Calculated band gaps for crystals of space group P3m1 that contain iodine

We calculated band gaps for 18 crystals of space group P3m1 that contain iodine with LDA, using FLEUR MaX-R8.1, and put the results in the table below. For the structures, we started from ones relaxed with PBE+D3(BJ). The mean atomic mass follows directly from the chemical formula, so no calculation was needed for it.

```
crystal,band gap (eV),mean atomic mass (u)
TaSbI,0.000,143
NaInI4,0.000,108
CdPbI4,1.756,138
NaIn2CuI8,0.000,111
ZrPI,1.320,83
Cd2AsI,0.000,107
Ag4I3Cl,0.853,106
As2Te2ICl,0.638,95
Sb2Te2ICl,0.546,110
CdI2,2.022,122
HgPb2I6,1.156,153
CdPb2I6,1.774,143
Sc2Te2ICl,0.758,85
InCuI4,0.000,114
Bi2Te2ICl,0.903,139
Mg2IBr3,2.725,69
RhAsI,0.000,102
CuSbPI,0.000,86
```

The series As2Te2ICl 0.638 eV, Sb2Te2ICl 0.546 eV, Bi2Te2ICl 0.903 eV changes just one element down the group, yet band gap has no consistent direction. If you try to line up mean atomic mass against band gap here, no pattern really shows up. If you split off the 3 crystals that contain indium, their average band gap is 0.000 eV, compared with 0.963 eV for the others.